Calculated formation energy and mean nearest-neighbour distance for crystals of space group I-4m2

For 14 crystals of space group I-4m2, formation energy and mean nearest-neighbour distance were calculated with LDA, using VASP 6.6.1. The table gives the results.

```
crystal     formation energy (eV/atom)  mean nearest-neighbour distance (Å)
CaMoTe2Cl                      −0.6522                               2.6153
GeSn3C2                         0.5969                               2.2422
GaIn2Sb3                       −0.0854                               2.7201
Ga2InSb2As                     −0.1178                               2.5838
InGeSbTe4                      −0.0532                               2.9325
LiLaNb2O7                      −3.2075                               1.9911
In2CuAsSe2                     −0.3279                               2.4871
NbWO4                          −2.5960                               1.9779
GaGeSbTe4                      −0.0173                               2.8717
GaGeSbSe4                      −0.1994                               2.6671
GaGeSbS4                       −0.3429                               2.5258
VWC                            −0.2140                               1.9959
Al3AsP2                        −0.5539                               2.3765
HfNbGe2O8                      −2.5842                               1.8233
```

Mostly, the formation energy is higher in crystals whose mean nearest-neighbour distance is larger. The tendency does not always hold. For CaMoTe2Cl, the mean nearest-neighbour distance is larger than for GeSn3C2 (2.6153 Å against 2.2422 Å), and still its formation energy is lower (−0.6522 eV/atom against 0.5969 eV/atom). The mean nearest-neighbour distance of LiLaNb2O7 (1.9911 Å) hardly differs from that of VWC (1.9959 Å). Their formation energy, at −3.2075 eV/atom and −0.2140 eV/atom, differs a good deal. Only one element changes in the series GaGeSbS4 2.5258 Å, GaGeSbSe4 2.6671 Å, GaGeSbTe4 2.8717 Å. The mean nearest-neighbour distance rises at every step down the group. InGeSbTe4 has the largest mean nearest-neighbour distance in the table, 2.9325 Å. HfNbGe2O8 has the smallest, 1.8233 Å.